**Crystals that contain silver: calculated densities of states near the Fermi level**

Below, 8 crystals that contain silver are listed together with their densities of states near the Fermi level, which were obtained from PBEsol calculations in GPAW. Before the values were calculated, the structures were relaxed with r2SCAN. The mean atomic mass in the table is not a result of the calculations but follows from the formula. These calculations do not establish that all of the crystals can be made. Some of them exist only on paper.

| crystal | mean atomic mass (u) | DOS within 0.2 eV of the Fermi level (states/eV per atom) |
|---|---|---|
| HfGa2Ag (P4/mmm) | 106 | 0.324 |
| TaAg (P4/nmm) | 144 | 0.812 |
| CuAgPdSn (Pm) | 99 | 0.361 |
| InCuAg4Sn2 (Pm) | 106 | 0.304 |
| AlCu2Ag2 (Immm) | 74 | 0.279 |
| TlFeAg2S4 (I-4) | 76 | 0.424 |
| LiAg3Pd2H4 (Amm2) | 55 | 0.144 |
| Cu7Ag (P-6m2) | 69 | 0.299 |

- A tendency is seen for the mean atomic mass to rise with the density of states near the Fermi level: a higher density of states near the Fermi level mostly goes with a higher mean atomic mass.
- One exception is given by TlFeAg2S4, whose density of states near the Fermi level (0.424 states/eV per atom) is higher than that of InCuAg4Sn2 (0.304 states/eV per atom) while its mean atomic mass (76 u) is lower than that of InCuAg4Sn2 (106 u).
- The density of states near the Fermi level ranges from 0.144 states/eV per atom for LiAg3Pd2H4 to 0.812 states/eV per atom for TaAg.
- A clear difference in mean atomic mass is found between InCuAg4Sn2 (106 u) and Cu7Ag (69 u), despite a nearly identical density of states near the Fermi level of 0.304 states/eV per atom and 0.299 states/eV per atom.